**Computed values for crystals of three elements: mean nearest-neighbour distance, minimum direct gap and density**

I calculated the mean nearest-neighbour distance, minimum direct gap and density of 13 crystals of three elements with PBE, using VASP 6.6.1, and put the results in the table below. The mean atomic mass column comes straight from the chemical formula, not from the calculations.

```
crystal       structure  mean nearest-neighbour distance (Å)  mean atomic mass (u)  minimum direct gap (eV)  density (g/cm³)
Rb5H4Cl          I4/mmm                                2.934                 46.68                     2.85              2.2
LiBiTe2             R3m                                2.866                117.78                     1.25              5.0
YCrO3               R3c                                2.032                 37.78                     1.62              5.5
TaO2F          P4_2/mmc                                1.966                 57.99                     2.48              6.3
VFeSb      half-Heusler                                2.508                 76.18                     0.95              7.8
Zn2CdS3            P3m1                                2.387                 56.56                     1.39              4.3
Rb2Pd3Te4          Fddd                                2.940                111.18                     0.64              5.6
CaTiO3              R-3                                1.972                 27.19                     3.65              3.6
KIO3                R3m                                2.057                 42.80                     2.55              3.8
Sc2ZnSe4          I-42m                                2.523                 67.31                     2.11              3.8
LuScO3             Pnma                                2.122                 53.58                     4.58              7.2
YGa3N4               Cm                                2.002                 44.26                     1.53              5.5
Al2Ga3Sb5         I-4m2                                2.694                 87.19                     0.23              4.8
```

Of all the entries, Rb2Pd3Te4 comes out with the largest mean nearest-neighbour distance (2.940 Å), while the smallest mean nearest-neighbour distance belongs to TaO2F (1.966 Å). The mean nearest-neighbour distance and the mean atomic mass follow each other fairly well: a larger mean nearest-neighbour distance mostly means a higher mean atomic mass, with some exceptions.

I'd point to Rb5H4Cl and VFeSb as one exception. The mean nearest-neighbour distance is 2.934 Å for Rb5H4Cl and 2.508 Å for VFeSb, while the mean atomic mass is 46.68 u for Rb5H4Cl and 76.18 u for VFeSb, so the mean atomic mass of Rb5H4Cl is lower despite its larger mean nearest-neighbour distance. I find almost equal mean nearest-neighbour distance values for Rb5H4Cl and Rb2Pd3Te4, 2.934 Å and 2.940 Å, but a clear gap in the mean atomic mass, 46.68 u against 111.18 u.